The table lists 11 point defects in crystals that contain indium. For each, it gives the change in volume per atom and distance to the site's neighbours. The values were calculated with PET-MAD-S 1.6 in UPET.

```
crystal       crystal structure                                                                defect  change in volume (%)  mean distance to neighbours (Å)
GaIn3Sb4                     Cm                                                               6.25% S                  −1.4                            2.656
In3Pd2                    P-3m1                                            Zn-doped, cell of 30 atoms                  −1.1                            2.953
InCuSe2                   I-42d                                                                25% Cd                  −0.3                            2.633
GaInP2                     P3m1                                                              12.5% Cd                  −0.1                            2.506
Al2InP3                    P3m1  Sn-doped, −2.4% biaxial strain in the (0001) plane, cell of 24 atoms                   0.0                            2.476
In2Au              antifluorite                                                                25% Ag                   0.8                            2.862
InAlN2                   Pmn2_1                                                                 25% O                   1.8                            2.085
Ga2In3Te3Se2               C2/m                                                              16.7% Br                   2.1                            3.120
Ga4InAs5                    R3m                                            Sn-doped, cell of 30 atoms                   2.2                            2.623
Ga3In2P5                   Imm2                                            Sn-doped, cell of 30 atoms                   2.6                            2.555
CaIn2                      Cmcm                       25% Pb, +1% biaxial strain in the (10-10) plane                   3.3                            3.334
```

Of all the crystals, CaIn2 with 25% Pb reached the largest change in volume per atom: 3.3 %. GaIn3Sb4 with 6.25% S had the smallest change in volume per atom: −1.4 %. Change in volume per atom and distance to the site's neighbours showed no clear relation in this table.